### Minimum direct gaps across crystals that contain caesium, calculated values

The minimum direct gaps of 15 crystals that contain caesium are tabulated below. I obtained them from calculations with LDA, carried out in PySCF 2.15.1. Before these calculations, all structures had been relaxed with PBEsol. The column with the mean atomic mass comes from the formula alone.

| crystal | mean atomic mass (u) | minimum direct gap (eV) |
|---|---|---|
| CsPbI3 (cubic perovskite) | 144 | 0.851 |
| CsI (rock salt) | 130 | 3.687 |
| Cs2Se3 (Cmc2_1) | 101 | 0.759 |
| Cs2SnPbBr3Cl3 (Pmmm) | 94 | 0.897 |
| CsBr (P6_3/mmc) | 106 | 4.051 |
| CsSrI3 (cubic perovskite) | 120 | 3.566 |
| CsBr (zinc blende) | 106 | 4.179 |
| Cs2TeI6 (Fm-3m) | 128 | 1.408 |
| Cs2S3 (Cmc2_1) | 72 | 1.217 |
| Cs2TeCl6 (Fm-3m) | 67 | 2.679 |
| CsSnBr3 (cubic perovskite) | 98 | 0.366 |
| CsGeI3 (cubic perovskite) | 117 | 0.276 |
| CsCl (CsCl type) | 84 | 5.029 |
| CsI (CsCl type) | 130 | 3.776 |
| CsBaI3 (cubic perovskite) | 130 | 3.329 |

Comparing minimum direct gap with mean atomic mass across these crystals gives no recognisable trend.